For 7 films that contain gallium, the table gives the ionisation energy, band gap and electron affinity as calculated with revPBE+D3(BJ) in GPAW. The crystal structures were relaxed beforehand with PBE, a different method from the one used for these values.

\begin{tabular}{lrrrrr}
\hline
crystal & crystal structure & film & ionisation energy (eV) & band gap (eV) & electron affinity (eV) \\
\hline
AlGa5P6(010) & Cm & 5.8 Å & 5.471 & 0.6 & 4.900 \\
GaInAsP(11-20) & R3m & 6.2 Å & 5.071 & 0.6 & 4.458 \\
Ga2AsN(11-20) & R3m & 7.3 Å & 4.831 & 0.5 & 4.312 \\
GaN(10-10) & wurtzite & 8.4 Å & 5.528 & 1.6 & 3.949 \\
GaAlP2(11-20) & P3m1 & 9.7 Å & 5.578 & 1.7 & 3.870 \\
Ga3AlN4(11-20) & P3m1 & 8.0 Å & 5.609 & 1.9 & 3.736 \\
GaCuPCl(11-20) & R3m & 3.9 Å & 5.271 & 2.3 & 2.958 \\
\hline
\end{tabular}

In most cases, a crystal with a larger electron affinity has a smaller band gap. Against this tendency, AlGa5P6(010) has a larger electron affinity than Ga2AsN(11-20) (4.900 eV against 4.312 eV) and still a larger band gap (0.6 eV against 0.5 eV). At the top of the range of band gap is GaCuPCl(11-20) with 2.3 eV. At the bottom is Ga2AsN(11-20) with 0.5 eV.